Screening of crystals that contain titanium by elastic constant C11, elastic constant C13 and Young's modulus

The table below lists the elastic constant C11, elastic constant C13 and Young's modulus of 17 crystals that contain titanium, all calculated with PET-OMAD-S in UPET.

| crystal | structure | C11 (GPa) | C13 (GPa) | Young's modulus (GPa) |
|---|---|---|---|---|
| TiAlN2 | P4/mmm | 538 | 118.91 | 427 |
| Ti2VCN2 | I4/mmm | 536 | 126.34 | 437 |
| HfTi4CN4 | R3m | 455 | 168.62 | 406 |
| Ti3Ta2Nb2N7 | R3m | 451 | 243.00 | 343 |
| TiVMoC2 | R3m | 425 | 147.15 | 268 |
| ZrTiMoN3 | I4mm | 414 | 92.59 | 243 |
| Ti2NbN2 | R3m | 382 | 156.61 | 239 |
| TiO2 | I4_1/amd | 360 | 148.41 | 148 |
| TiTaW2Mo4 | P4/mmm | 341 | 168.13 | 217 |
| Ti2O3 | R-3c | 301 | 184.81 | 148 |
| Ti2CuRu | P4/mmm | 267 | 126.89 | 173 |
| Ti3Ta2Al11 | P4mm | 189 | 61.75 | 183 |
| Ti2Al5W | P4/mmm | 181 | 84.75 | 172 |
| Ti2GaB | P6_3/mmc | 180 | 72.59 | 157 |
| Ti3TaGe2 | I4mm | 178 | 98.46 | 146 |
| ZrTiGe2 | P-6m2 | 171 | 90.15 | 153 |
| Ti3SiS8 | R-3m | 96 | 26.60 | 78 |

The elastic constant C11 and the Young's modulus follow each other fairly well. A higher elastic constant C11 usually means a higher Young's modulus. Compare TiO2 with Ti3Ta2Al11: the elastic constant C11 is higher for TiO2 (360 GPa against 189 GPa), while the Young's modulus is lower (148 GPa against 183 GPa).

The Young's modulus spans from 78 GPa for Ti3SiS8 up to 437 GPa for Ti2VCN2. The mean Young's modulus is 349 GPa among the 6 crystals that contain nitrogen and 168 GPa among the rest.